**Data brief on films with (110) faces: band gap and electron affinity**

The table holds calculated band gap and electron affinity for 6 films with (110) faces. All runs used SCAN in VASP 6.6.1. I used structures that had already been relaxed with r2SCAN.

```
crystal,crystal structure,film,band gap (eV),electron affinity (eV)
SrCl2(110),fluorite,17.1 Å,5.3,1.2
SrS(110),rock salt,4.2 Å,3.2,1.6
SiC(110),zinc blende,"4.6 Å, H-capped",3.1,2.4
Mg2C(110),antifluorite,11.5 Å,0.7,3.4
ZrCoBi(110),half-Heusler,8.8 Å,0.3,3.9
AlSb(110),zinc blende,11.0 Å,0.7,4.3
```

The largest electron affinity in the table belongs to AlSb(110), at 4.3 eV, and the smallest to SrCl2(110), at 1.2 eV. The electron affinity and the band gap tend to move in opposite directions in this table. I note an exception in AlSb(110) and ZrCoBi(110). The electron affinity is 4.3 eV for AlSb(110) and 3.9 eV for ZrCoBi(110), and the band gap is 0.7 eV and 0.3 eV, so the band gap of AlSb(110) is larger.